For 9 crystals that contain oxygen, the table gives the density and volume per atom. These are calculated values, obtained with MACE-MPA-0+D3(BJ) in MACE. The column with the mean atomic mass needs no calculation, since it follows from the formula.

```
crystal     structure  mean atomic mass (u)  density (g/cm³)  volume per atom (Å³)
V2O5             Pmmn                 25.98            3.298                 13.08
Al2GaInO6          R3                 33.45            5.677                  9.78
AlGaCu2O4        C2/m                 35.97            5.627                 10.62
HfTiO4           Pmmm                 48.39            6.954                 11.55
SbAsO3         P2_1/c                 48.94            4.937                 16.46
Ti2SnPbO6        I4mm                 51.76            6.175                 13.92
ScSn2BiO6        Imm2                 58.73            6.374                 15.30
BaSrZrHfO6       P2/m                 59.07            6.771                 14.49
CsKTl2O2          P-1                102.13            6.638                 25.55
```

Of all the crystals listed, CsKTl2O2 has the largest volume per atom (25.55 Å³) and Al2GaInO6 the smallest (9.78 Å³). On the whole, a larger volume per atom goes with a higher mean atomic mass, but not in every case. The trend does not hold for V2O5 and AlGaCu2O4. With 13.08 Å³ against 10.62 Å³, V2O5 has the larger volume per atom, and still its mean atomic mass, at 25.98 u, is lower than that of AlGaCu2O4, at 35.97 u.